# Exercise: interlayer binding energy and minimum direct gap for a set of sheets that contain indium

The table below lists the interlayer binding energy and minimum direct gap of 7 sheets that contain indium, all calculated with r2SCAN+D3(BJ) in GPAW.

```
crystal	form	binding energy of the two layers (J/m²)	minimum direct gap (eV)
InTe	parallel, Te over Te	0.135	1.645
In2SeS	turned 180°, S over Se	0.152	1.792
GaInSe2	parallel, Se over Se	0.160	1.736
GaInTe2	parallel, Te over a hollow	0.234	1.335
GaInTeSe	parallel, Te over In	0.244	1.513
GaInS2	turned 180°, S over a hollow	0.249	1.881
GaInSeS	parallel, Se over In	0.253	1.732
```

Looking down the minimum direct gap column, the values run from 1.335 eV for GaInTe2 up to 1.881 eV for GaInS2. The interlayer binding energy does not follow the minimum direct gap in any obvious way here. Compare GaInSe2 and GaInSeS. Their minimum direct gaps are nearly equal (1.736 eV and 1.732 eV), whereas the interlayer binding energy is 0.160 J/m² for the one and 0.253 J/m² for the other. The 3 crystals that contain tellurium have a mean minimum direct gap of 1.498 eV, while the others average 1.785 eV.